**Calculated maximum atomic spin moments across crystals that contain boron**

Using revPBE in FLEUR MaX-R8.1, we calculated the maximum atomic spin moments of 6 crystals that contain boron, and the results are listed below. Before these calculations, the crystal structures were relaxed with PBEsol. The column for mean atomic mass is taken from the formula of each crystal, not from the calculations.

| crystal | max. spin moment of an atom (μB) | mean atomic mass (u) |
|---|---|---|
| CeB6 (Pm-3m) | 0.6 | 29 |
| EuB6 (Pm-3m) | 6.6 | 31 |
| FeB (Pnma) | 1.2 | 33 |
| FeCoB2 (P2_1/m) | 1.1 | 34 |
| FePtB2 (I-4m2) | 0.9 | 68 |
| FeCoB2 (I-4m2) | 1.5 | 34 |

The table spans maximum atomic spin moment values from 0.6 μB for CeB6 up to 6.6 μB for EuB6. Knowing the mean atomic mass of a crystal in this set tells you little about its maximum atomic spin moment.